## Mean nearest-neighbour distance, maximum zone-centre phonon frequency without LO shift and minimum optical phonon frequency calculated for crystals that contain oxygen

The table summarizes the mean nearest-neighbour distance, maximum zone-centre phonon frequency without LO shift and minimum optical phonon frequency computed for 9 crystals that contain oxygen, using the revPBE method as implemented in SIESTA 5.4.2. Mean atomic masses were obtained from the formulae rather than from the calculations.

```
crystal	structure	mean nearest-neighbour distance (Å)	max. phonon at Γ, no LO shift (cm⁻¹)	mean atomic mass (u)	min. optical phonon at Γ (cm⁻¹)
Ca3PbO	Pm-3m	2.66	263.5	68.69	67
Ca3SnO	Pm-3m	2.65	275.4	50.99	81
ScGaO3	cubic perovskite	2.22	586.2	32.54	-214
In2O3	R-3c	2.19	542.5	55.53	114
NaRhO2	Fd-3m	2.19	498.8	39.47	167
SnO2	rutile	2.12	676.2	50.24	54
CuRhO2	I4_1/amd	2.11	454.7	49.61	44
Na2LiNbO4	P-6m2	2.07	749.8	26.23	-93
CsClO4	F-43m	1.83	995.9	38.73	24
```

With 167 cm⁻¹, the minimum optical phonon frequency of NaRhO2 is the highest in the set. The lowest minimum optical phonon frequency, −214 cm⁻¹, is calculated for ScGaO3. A broad positive correlation between mean atomic mass and minimum optical phonon frequency is observed, with a higher mean atomic mass mostly going together with a higher minimum optical phonon frequency. This tendency is not followed by Ca3PbO and NaRhO2. Although the mean atomic mass of Ca3PbO is higher (68.69 u against 39.47 u), its minimum optical phonon frequency of 67 cm⁻¹ is lower than the 167 cm⁻¹ of NaRhO2.

The occurrence of negative values among the tabulated phonon frequencies corresponds to imaginary modes, from which it is concluded that the structure is not stable in this form.